Here we look at 6 crystals that contain oxygen. Their band gap and effective hole mass were calculated with PBEsol, using Elk, and are given in the table. For the crystal structures we relied on a previous relaxation done with r2SCAN. The mean atomic mass in the table is not a calculated result, since it follows directly from the formula.

| crystal | structure | band gap (eV) | mean atomic mass (u) | hole mass (mₑ) |
|---|---|---|---|---|
| Ca2SO | P4/mmm | 2.230 | 32.05 | 0.7 |
| ZrGeO4 | Cmmm | 1.317 | 37.98 | 1.7 |
| PbTiO3 | cubic perovskite | 1.582 | 60.61 | 0.4 |
| LuTaO4 | P-4m2 | 2.116 | 69.99 | 1.4 |
| ZrSO | half-Heusler | 1.090 | 46.43 | 0.6 |
| YTaO4 | P-4m2 | 2.371 | 55.64 | 1.4 |

The effective hole mass ranges from 0.4 mₑ for PbTiO3 up to 1.7 mₑ for ZrGeO4. Knowing the band gap of a crystal in this table does not tell us much about its effective hole mass.

In general, PBEsol gives band gaps that are smaller than what is measured.